The table below lists the calculated mean nearest-neighbour distance and surface energy of 10 films with (110) faces, obtained with r2SCAN in the unnamed plane-wave code.

| crystal | crystal structure | film | mean nearest-neighbour distance (Å) | surface energy (J/m²) |
|---|---|---|---|---|
| RuOsB4(110) | Pmm2 | 12.2 Å | 1.910 | 2.2 |
| InN(110) | rock salt | 21.4 Å | 2.289 | 1.8 |
| NbP(110) | I4_1md | 7.0 Å | 2.461 | 2.3 |
| MoSi2(110) | I4/mmm | 11.3 Å | 2.546 | 2.3 |
| MgNi2Sn(110) | Heusler | 10.8 Å | 2.581 | 1.1 |
| In2GeTe(110) | I-42d | 9.0 Å | 2.690 | 0.5 |
| YNiBi(110) | half-Heusler | 6.8 Å | 2.693 | 1.2 |
| BaSe(110) | rock salt | 11.6 Å | 3.226 | 0.7 |
| SrCaTe2(110) | P4/mmm | 19.4 Å | 3.230 | 0.3 |
| Ac(110) | fcc | 11.7 Å | 3.897 | 0.7 |

With a mean nearest-neighbour distance of 2.546 Å for MoSi2(110) and 2.581 Å for MgNi2Sn(110), the two are almost alike in this respect, but their surface energy is quite different: 2.3 J/m² against 1.1 J/m². Looking down the table, the crystals with a larger mean nearest-neighbour distance mostly show a lower surface energy. MoSi2(110) does not fit this tendency: its mean nearest-neighbour distance is larger than that of InN(110) (2.546 Å against 2.289 Å), yet its surface energy is higher (2.3 J/m² against 1.8 J/m²).